# Calculated values of surface energy, electron affinity and minimum direct gap for films that contain nitrogen

The surface energy, electron affinity and minimum direct gap shown in the table for 6 films that contain nitrogen are not measured but computed, using PW91 as implemented in SIESTA.

\begin{tabular}{lrrrrr}
\hline
crystal & crystal structure & film & surface energy (J/m²) & electron affinity (eV) & minimum direct gap (eV) \\
\hline
In2PN(11-20) & P3m1 & 9.7 Å & 0.4 & 4.694 & 0.4 \\
Al2PN(11-20) & R3m & 5.2 Å & 0.9 & 4.278 & 0.8 \\
Li2HfN2(10-11) & P-3m1 & 10.0 Å & 2.3 & 2.011 & 1.3 \\
Li2SnN2(10-11) & P-3m1 & 10.1 Å & 0.8 & 2.663 & 1.3 \\
LaVN2F2(110) & Imma & 5.3 Å & 0.6 & 3.597 & 1.6 \\
LaCuNCl(11-20) & R3m & 8.0 Å & 0.6 & 1.535 & 2.0 \\
\hline
\end{tabular}

The two ends of the table in minimum direct gap are LaCuNCl(11-20), with 2.0 eV, and In2PN(11-20), with 0.4 eV, the former having the largest minimum direct gap and the latter the smallest minimum direct gap. Crystals with a larger electron affinity tend to have a smaller minimum direct gap, although this is a tendency rather than a strict rule. Compare LaVN2F2(110) with Li2HfN2(10-11): LaVN2F2(110) has the larger electron affinity, 3.597 eV against 2.011 eV, while its minimum direct gap of 1.6 eV is larger than the 1.3 eV of Li2HfN2(10-11).